To get a feel for how such data can be read, we start from a table of 10 crystals of three elements. Their formation energy, mean nearest-neighbour distance and density were calculated with PBEsol in VASP. One column needs no calculation at all: the mean atomic mass comes straight from the formula of each crystal.

\begin{tabular}{lrrrr}
\hline
crystal & mean atomic mass (u) & formation energy (eV/atom) & mean nearest-neighbour distance (Å) & density (g/cm³) \\
\hline
Fe3NiB4 (Pmn2\_1) & 33.68 & -0.4299 & 1.95 & 7.3 \\
Mg2Sn3O5 (I-4m2) & 48.47 & -1.6462 & 2.04 & 4.9 \\
Nb7MoN8 (Pmm2) & 53.65 & -1.2453 & 2.18 & 8.6 \\
Zr5TiN6 (C2/m) & 49.00 & -1.9340 & 2.22 & 7.1 \\
Pd4SiGe (Pmc2\_1) & 87.73 & -0.6556 & 2.41 & 10.1 \\
HfHg2Se4 (I-4) & 127.94 & -0.4994 & 2.56 & 7.6 \\
NbAl6Mo2 (C222) & 49.63 & -0.1410 & 2.64 & 5.3 \\
Ga2Hg3Pt3 (Pmm2) & 165.81 & -0.0858 & 2.65 & 15.2 \\
Cu3AgBr4 (Pm-3m) & 77.27 & -0.1990 & 2.70 & 6.5 \\
CdHg2Te3 (Cm) & 149.40 & -0.2202 & 2.82 & 7.2 \\
\hline
\end{tabular}

Of all the crystals listed, Ga2Hg3Pt3 has the highest formation energy (−0.0858 eV/atom) and Zr5TiN6 the lowest (−1.9340 eV/atom). The mean nearest-neighbour distance and the formation energy generally go up together here: where the mean nearest-neighbour distance is larger, the formation energy is usually higher too.

An exception can be found in Zr5TiN6 and Fe3NiB4. With 2.22 Å, Zr5TiN6 has a larger mean nearest-neighbour distance than Fe3NiB4 with 1.95 Å, yet its formation energy (−1.9340 eV/atom) is lower than the formation energy of Fe3NiB4 (−0.4299 eV/atom). It can also help to split the table into groups. The 3 crystals that contain mercury have a mean formation energy of −0.2685 eV/atom, while the rest have a mean of −0.8930 eV/atom.